# Crystals that contain gallium: calculated Fermi velocity and mean nearest-neighbour distance

The table below summarises the Fermi velocity and mean nearest-neighbour distance of 12 crystals that contain gallium. All values were obtained from PW91 calculations performed in GPAW.

```
crystal,mean Fermi velocity (×10⁵ m/s),mean nearest-neighbour distance (Å)
GaAuAsP (P3m1),5.33,2.4321
TaGa (P4/mmm),6.14,2.8471
GaP (WC type),10.51,2.6285
Al2Ga (CdI2 type),13.68,2.8786
LaGa2 (P6/mmm),4.66,2.7896
TiGa (P4/mmm),4.15,2.8127
GaP (rock salt),8.04,2.5891
MnGa (P4/mmm),5.23,2.6511
GaSe (NiAs type),7.96,2.7819
HfGa2 (P6/mmm),6.62,2.6497
GaSi (I-4m2),11.19,2.6200
GaTe (CsCl type),8.50,3.1972
```

Al2Ga shows the highest Fermi velocity of the set (13.68 ×10⁵ m/s). At the other end lies TiGa, with 4.15 ×10⁵ m/s. The Fermi velocity and the mean nearest-neighbour distance do not appear to be related in any systematic way here.